This table holds calculated static permittivity, band gap and maximum zone-centre phonon frequency without LO shift for 8 crystals of space group Fm-3m. The calculations used LDA and were run in VASP. The atomic mass column is taken from the formula. It was not calculated.

| crystal | static relative permittivity | band gap (eV) | max. phonon at Γ, no LO shift (cm⁻¹) | mean atomic mass (u) |
|---|---|---|---|---|
| K2SiF6 | 4.84 | 7.809 | 747.37 | 24 |
| Cs2LiYF6 | 9.02 | 7.752 | 466.58 | 48 |
| Cs2NaYF6 | 8.35 | 7.359 | 493.76 | 49 |
| Ba2TiSnO6 | 26.96 | 3.077 | 765.43 | 54 |
| Cs2YAgF6 | 12.33 | 2.984 | 523.88 | 58 |
| Cs2KYF6 | 20.02 | 6.824 | 515.73 | 51 |
| Ba2ZrSnO6 | 24.07 | 4.286 | 786.18 | 58 |
| Sr2ZrTiO6 | 326.85 | 2.398 | 869.19 | 41 |

Sr2ZrTiO6 and K2SiF6 mark the two ends of the static permittivity range. The value is 326.85 for Sr2ZrTiO6 and 4.84 for K2SiF6. Crystals with a larger band gap mostly have a lower static permittivity. An exception: Ba2ZrSnO6 has a larger band gap than Cs2YAgF6 (4.286 eV against 2.984 eV), yet its static permittivity of 24.07 is higher than the 12.33 of Cs2YAgF6.

LDA usually gives band gaps smaller than measured values. Calculations of this kind do not show whether all of these crystals can be made. Some exist only on paper.